### A table of shear modulus, minimum direct gap, formation energy and effective hole mass for crystals that contain phosphorus

The table below collects the shear modulus, minimum direct gap, formation energy and effective hole mass of 8 crystals that contain phosphorus, all of them calculated with PBE in ABINIT 10.8.3.

| crystal | structure | shear modulus (GPa) | minimum direct gap (eV) | formation energy (eV/atom) | hole mass (mₑ) |
|---|---|---|---|---|---|
| Al3BAs2P2 | Pmm2 | 50.70 | 0.69 | −0.3027 | 0.29 |
| Al4AsP3 | P-4m2 | 45.40 | 1.53 | −0.5938 | 0.34 |
| BP | zinc blende | 162.60 | 3.39 | −0.4256 | 0.28 |
| GaB3P4 | P-43m | 109.93 | 0.40 | −0.2043 | 0.25 |
| InP | zinc blende | 30.98 | 0.42 | −0.2350 | 0.09 |
| AlP | zinc blende | 47.23 | 3.07 | −0.6374 | 0.35 |
| Al4AsP3 | R3m | 45.40 | 2.26 | −0.5931 | 0.34 |
| ZrCoP | half-Heusler | 81.46 | 2.01 | −0.9724 | 1.24 |

Of the crystals listed, BP has the highest shear modulus, 162.60 GPa, and InP the lowest, at 30.98 GPa. The shear modulus and the minimum direct gap of these crystals do not appear to be related in any clear way.